Volume per atom, density and formation energy for a set of crystals of three elements

The table below lists the volume per atom, density and formation energy of 13 crystals of three elements, calculated with r2SCAN in VASP 6.6.1. The mean atomic mass in the table is not a result of the calculations but follows directly from the formula.

\begin{tabular}{lrrrr}
\hline
crystal & volume per atom (Å³) & mean atomic mass (u) & density (g/cm³) & formation energy (eV/atom) \\
\hline
Pb3TeSe2 (C2/m) & 31.24 & 151.2 & 8.036 & -0.61 \\
Y2Pd2Pb (P4/mbm) & 22.51 & 119.6 & 8.822 & -0.92 \\
WPb3O6 (Fm-3m) & 15.94 & 90.1 & 9.390 & -1.52 \\
TiPbS3 (cubic perovskite) & 21.57 & 70.2 & 5.409 & -0.95 \\
LiNbSe3 (C2/m) & 22.67 & 67.4 & 4.934 & -0.96 \\
WSO2 (Cmmm) & 18.35 & 62.0 & 5.607 & -1.30 \\
RuWO5 (Amm2) & 12.92 & 52.1 & 6.702 & -1.71 \\
Ga3InN4 (P3m1) & 12.44 & 47.5 & 6.340 & -0.48 \\
TaVO5 (P-1) & 11.08 & 44.6 & 6.677 & -2.77 \\
YGa5N6 (P-3m1) & 10.28 & 43.5 & 7.023 & -0.41 \\
VGaO3 (R3c) & 10.00 & 33.7 & 5.601 & -2.35 \\
SnS2O6 (Pa-3) & 14.08 & 31.0 & 3.653 & -1.40 \\
NbV3O10 (Pm) & 14.36 & 29.0 & 3.352 & -2.53 \\
\hline
\end{tabular}

Of all entries, Pb3TeSe2 has the largest volume per atom, at 31.24 Å³, while VGaO3 has the smallest volume per atom, at 10.00 Å³. On the whole, volume per atom increases along with mean atomic mass: where the mean atomic mass is higher, the volume per atom is usually larger too. Exceptions exist, such as TaVO5 compared with NbV3O10. The mean atomic mass of TaVO5 (44.6 u) is higher than that of NbV3O10 (29.0 u), but its volume per atom (11.08 Å³) is smaller than 14.36 Å³. Averaged over the 4 crystals that contain lead, the volume per atom comes to 22.82 Å³, while the other crystals give a mean of 14.02 Å³.